The table lists the formation energy, mean nearest-neighbour distance and density of 12 crystals that contain silicon, which we calculate with RPBE in VASP 6.6.1. Unlike the other columns, the mean atomic mass depends only on the formula.

\begin{tabular}{lrrrrr}
\hline
crystal & structure & formation energy (eV/atom) & mean atomic mass (u) & mean nearest-neighbour distance (Å) & density (g/cm³) \\
\hline
Si3Ge3Sn2 & P3m1 & 0.1363 & 67.4 & 2.53 & 4.30 \\
Si22GeSn & P1 & 0.0341 & 33.7 & 2.39 & 2.61 \\
SiC & wurtzite & -0.2695 & 20.0 & 1.90 & 3.13 \\
ZrTi2VSi2Ge2 & Pmmm & -0.3746 & 54.9 & 2.62 & 5.64 \\
TiVSi2 & Cmmm & -0.3794 & 38.7 & 2.54 & 4.57 \\
ZrTi2VSi2Ge2 & Pmm2 & -0.3810 & 54.9 & 2.60 & 5.63 \\
ZrTi2VSi4 & Pmmm & -0.4144 & 43.8 & 2.60 & 4.73 \\
FeSi & CsCl type & -0.4264 & 42.0 & 2.40 & 6.52 \\
SiCO4 & P-3m1 & -1.2722 & 17.3 & 1.47 & 2.03 \\
SnSiO4 & P-3m1 & -1.7483 & 35.1 & 1.75 & 2.58 \\
VGaSi2O8 & I-4m2 & -1.9786 & 25.4 & 1.70 & 4.26 \\
ZrHfSi2O8 & I-4m2 & -2.9856 & 37.8 & 1.73 & 5.55 \\
\hline
\end{tabular}

ZrTi2VSi2Ge2 (Pmmm) shows the largest mean nearest-neighbour distance in the table (2.62 Å), while SiCO4 shows the smallest (1.47 Å). A larger mean nearest-neighbour distance tends to go with a higher mean atomic mass in this set. One exception involves ZrTi2VSi4 and Si3Ge3Sn2. The mean nearest-neighbour distance of ZrTi2VSi4 is larger (2.60 Å against 2.53 Å), but its mean atomic mass is lower (43.8 u against 67.4 u). The tendency also fails for Si22GeSn and ZrHfSi2O8. Here Si22GeSn reaches 2.39 Å in mean nearest-neighbour distance against 1.73 Å for ZrHfSi2O8, so its mean nearest-neighbour distance is larger, yet its mean atomic mass is lower, with 33.7 u against 37.8 u. Si3Ge3Sn2 and TiVSi2 have nearly the same mean nearest-neighbour distance (2.53 Å and 2.54 Å) but clearly different values of the mean atomic mass (67.4 u and 38.7 u). The calculations do not tell whether each of these crystals can actually be made. Some of them exist only on paper.